Here we look at 11 palladium-doped crystals. For each one, the distance to the site's neighbours and change in volume per atom were calculated with EAM, using LAMMPS.

| crystal | crystal structure | defect | mean distance to neighbours (Å) | change in volume (%) |
|---|---|---|---|---|
| Fe3Ni13 | P-6m2 | Pd-doped, cell of 48 atoms | 2.55 | 0.832 |
| Ni7Pt | Fm-3m | Pd-doped, cell of 32 atoms | 2.56 | 1.281 |
| CoCu | NiAs type | Pd-doped, cell of 36 atoms | 2.56 | 0.905 |
| NiCu | P4/mmm | Pd-doped, cell of 32 atoms | 2.57 | 1.152 |
| CuPt | R-3m | Pd-doped, cell of 32 atoms | 2.64 | 0.226 |
| Cu3Au | Cu3Au type | Pd-doped, cell of 32 atoms | 2.64 | −0.528 |
| Pt | fcc | Pd-doped, cell of 27 atoms | 2.78 | −0.149 |
| TiPt3 | P6_3/mmc | Pd-doped, cell of 32 atoms | 2.81 | −0.070 |
| Ag | fcc | Pd-doped, cell of 27 atoms | 2.87 | −0.601 |
| Au | fcc | Pd-doped, cell of 27 atoms | 2.87 | −0.510 |
| Ta | bcc | Pd-doped, cell of 32 atoms | 2.87 | −0.057 |

In most cases, a crystal whose distance to the site's neighbours is larger has a smaller change in volume per atom. Not every pair follows this. The change in volume per atom of Pd-doped Ta (−0.057 %) is larger than that of Pd-doped Cu3Au (−0.528 %), even though Pd-doped Ta has a larger distance to the site's neighbours, 2.87 Å against 2.64 Å. Of the crystals in the table, Pd-doped Ni7Pt has the largest change in volume per atom, at 1.281 %, and Pd-doped Ag has the smallest, at −0.601 %. Splitting the table in two is useful here: the 3 crystals that contain nickel average 1.088 % in change in volume per atom, and the others average −0.098 %.